Results for crystals of three elements: minimum direct gaps

The following table gives the minimum direct gaps for 13 crystals of three elements. The values are results of HSE06@PBE calculations run in GPAW. Prior to these calculations, the structures had been relaxed with PBEsol. The column for mean atomic mass requires no calculation, since it is determined by the chemical formula.

| crystal | minimum direct gap (eV) | mean atomic mass (u) |
|---|---|---|
| Li8GeO6 (R-3) | 6.0 | 15 |
| Al2B3P5 (Cm) | 1.5 | 24 |
| YAl5N6 (P3m1) | 3.9 | 26 |
| SiGe3O8 (P2) | 4.4 | 31 |
| KNaS (Pnma) | 3.7 | 31 |
| ZnGeO3 (R-3c) | 3.4 | 37 |
| CaSb2O6 (P-31m) | 4.9 | 42 |
| HfSiO4 (C2/c) | 6.1 | 45 |
| PbCO3 (Pnma) | 4.6 | 53 |
| PbAsO3 (Fm-3m) | 2.1 | 66 |
| Ga5InAs6 (P31m) | 1.0 | 76 |
| AgAuS (Cmcm) | 1.2 | 112 |
| BaIBr (half-Heusler) | 5.1 | 115 |

No clear relation between minimum direct gap and mean atomic mass can be seen in this table. A comparison of group means shows that the 7 crystals that contain oxygen average 4.5 eV in minimum direct gap, and the others 2.7 eV. The minimum direct gap ranges from 1.0 eV for Ga5InAs6 to 6.1 eV for HfSiO4.